### Linear thermal expansion coefficient at 300 K and elastic constant C44 of crystals of space group R-3m that contain arsenic

The linear thermal expansion coefficient at 300 K and elastic constant C44 given here for 6 crystals of space group R-3m that contain arsenic are calculated values (PET-OMAD-S, UPET 0.3.1).

```
crystal  linear thermal expansion at 300 K (×10⁻⁶/K)  C44 (GPa)
K4CdAs2                                        32.32       4.66
Ba2AsCl                                        27.49      18.17
As                                             20.82      48.04
Al2AsP                                         12.39      62.15
Ca2AsI                                         24.10      17.04
K4ZnAs2                                        29.38       2.91
```

The linear thermal expansion coefficient at 300 K tends to decrease as the elastic constant C44 increases: crystals whose elastic constant C44 is higher mostly have a smaller linear thermal expansion coefficient at 300 K. One deviation concerns K4CdAs2 and K4ZnAs2: with 4.66 GPa against 2.91 GPa, K4CdAs2 has the higher elastic constant C44, yet its linear thermal expansion coefficient at 300 K, 32.32 ×10⁻⁶/K, is larger than the 29.38 ×10⁻⁶/K of K4ZnAs2. The linear thermal expansion coefficient at 300 K ranges from 12.39 ×10⁻⁶/K for Al2AsP to 32.32 ×10⁻⁶/K for K4CdAs2.